**Calculated densities for crystals of space group R-3m that contain iodine**

The following densities of 10 crystals of space group R-3m that contain iodine were calculated with VASP at the PBE level. The formula alone fixes the mean atomic mass, so this column is not a computed result.

| crystal | density (g/cm³) | mean atomic mass (u) |
|---|---|---|
| WI | 12.9 | 155.4 |
| Ag2IBr | 6.5 | 105.6 |
| K2IF | 3.0 | 56.0 |
| K2IBr | 2.8 | 71.2 |
| GeI | 5.3 | 99.8 |
| Ge4I | 4.4 | 83.5 |
| OsI | 13.3 | 158.6 |
| K2ICl | 2.6 | 60.1 |
| NaI | 3.6 | 74.9 |
| TaI | 10.8 | 153.9 |

The density ranges from 2.6 g/cm³ for K2ICl to 13.3 g/cm³ for OsI. Crystals with a higher density mostly have a higher mean atomic mass as well, though not without exception.

Compare K2IF with K2IBr: the density is 3.0 g/cm³ against 2.8 g/cm³, while the mean atomic mass is 56.0 u against 71.2 u, so the mean atomic mass of K2IF is lower despite its higher density. Density equals mean atomic mass over volume per atom. The atoms of K2IBr are heavier than those of K2IF, but they occupy more room (41.9 Å³ against 31.4 Å³), so K2IBr is the less dense crystal. For the 3 crystals that contain potassium, the mean density comes to 2.8 g/cm³, while the other crystals give 8.1 g/cm³. In K2IF 3.0 g/cm³, K2ICl 2.6 g/cm³, K2IBr 2.8 g/cm³, one element moves down its group, and the density rises at some steps and falls at others. Densities here are likely slightly too low, because PBE usually gives volumes slightly larger than measured.